Computed elastic constant C13, volume per atom and Young's modulus across crystals of space group P3m1

For 15 crystals of space group P3m1, we calculated the elastic constant C13, volume per atom and Young's modulus using MACE-MPA-0 as implemented in MACE, and the results are collected here.

| crystal | C13 (GPa) | volume per atom (Å³) | Young's modulus (GPa) |
|---|---|---|---|
| EuSnN2 | 64 | 17.939 | 18.8 |
| CdSiTeC | 33 | 22.341 | 34.4 |
| BaCaAl4Si2Pb2 | 35 | 25.968 | 37.7 |
| Mg8Hg4TeSe4S7 | 34 | 26.621 | 38.9 |
| GeSnPb7C7 | 41 | 19.988 | 43.2 |
| InAuPd2Sn | 57 | 20.048 | 64.4 |
| AlCoAg | 72 | 14.345 | 100.9 |
| Al3AsP2 | 55 | 21.499 | 107.4 |
| Co5CuAg6 | 62 | 14.811 | 108.3 |
| Al3CuPt4 | 141 | 14.859 | 133.5 |
| Al4Co3Ni4 | 86 | 12.149 | 146.4 |
| AlWN2 | 170 | 11.143 | 199.2 |
| V3Al2MoN2 | 174 | 11.857 | 245.7 |
| MnMoAsP | 129 | 14.207 | 248.7 |
| CrMoN2 | 241 | 9.270 | 444.4 |

Crystals with a higher elastic constant C13 tend to have a smaller volume per atom. Compare Al3CuPt4 and AlCoAg: the elastic constant C13 is higher for Al3CuPt4 (141 GPa against 72 GPa), while the volume per atom of Al3CuPt4 is larger (14.859 Å³ against 14.345 Å³). The 3 crystals that contain molybdenum have a mean elastic constant C13 of 181 GPa, compared with 71 GPa for the rest.

Calculations of this kind do not show whether all of these crystals can be made, and some of them exist only on paper.